Calculated values (LAK, VASP) of the distance to the site's neighbours, density of states near the Fermi level and change in volume per atom are listed for 13 point defects in crystals that contain silicon.

| crystal | crystal structure | defect | mean distance to neighbours (Å) | DOS within 0.4 eV of the Fermi level (states/eV per atom) | change in volume (%) |
|---|---|---|---|---|---|
| MgSi2B2 | Pnnm | 12.5% N | 1.5758 | 0.21 | −3.645 |
| YTiSi | P4/nmm | 25% V | 2.7616 | 0.87 | −1.571 |
| ZrTiSi4 | F222 | 16.7% Hf | 2.7632 | 0.32 | −0.458 |
| Ti2TaSiC2 | P-6m2 | 25% W | 2.2024 | 0.38 | −0.332 |
| Si3C | P-4m2 | 16.7% Al | 2.3751 | 0.19 | −0.234 |
| HfTaPd2Si4 | Pm | 25% Pt, −1% biaxial strain in the (100) plane | 2.6174 | 0.34 | 0.056 |
| PdPt3Si4 | Pmc2_1 | 16.7% Ga | 2.7434 | 0.30 | 1.474 |
| PdPtSi2 | Pmn2_1 | 25% Ga | 2.6643 | 0.24 | 1.757 |
| SiC | Cm | N-doped, cell of 30 atoms | 2.1554 | 0.14 | 2.085 |
| NiSi | P2_13 | 25% Ge | 2.4691 | 0.36 | 4.072 |
| NbSi3C4 | P3m1 | 25% N | 2.1171 | 0.20 | 5.142 |
| LaRu2Si2 | I4/mmm | 25% Sb | 2.6018 | 0.45 | 6.053 |
| NiSi2 | fluorite | 12.5% Bi | 2.6056 | 0.34 | 13.334 |

There is no clear relation between the distance to the site's neighbours and the change in volume per atom of these crystals. Mean change in volume per atom: −0.787 % for the 3 crystals that contain titanium, 3.009 % for the rest.